## Results for crystals of space group R32: shear modulus, transverse speed of sound, density and lattice parameter a

For 8 crystals of space group R32 we calculated the shear modulus, transverse speed of sound, density and lattice parameter a with PBEsol in Quantum ESPRESSO 7.5, and the results are in the table below.

| crystal | shear modulus (GPa) | transverse speed of sound (km/s) | density (g/cm³) | a (Å) |
|---|---|---|---|---|
| YAlO3 | 79.42 | 4.1 | 4.8 | 5.336 |
| ScGaO3 | 84.00 | 4.1 | 5.1 | 5.141 |
| Al2W3Mo3 | 140.71 | 3.4 | 12.4 | 6.978 |
| W3PN2 | 57.25 | 2.0 | 14.4 | 5.214 |
| AlInO3 | 89.82 | 3.9 | 6.0 | 5.184 |
| TaV2N3 | 254.44 | 5.1 | 9.8 | 4.845 |
| ZrCdO3 | 40.75 | 2.5 | 6.3 | 5.578 |
| LiTa2AgO6 | 71.91 | 2.9 | 8.4 | 5.348 |

There is a rough trend that the transverse speed of sound is higher where the shear modulus is higher. Al2W3Mo3 and YAlO3 go the other way. Although the shear modulus of Al2W3Mo3 (140.71 GPa) is higher than that of YAlO3 (79.42 GPa), the transverse speed of sound of Al2W3Mo3 (3.4 km/s) is lower than that of YAlO3 (4.1 km/s).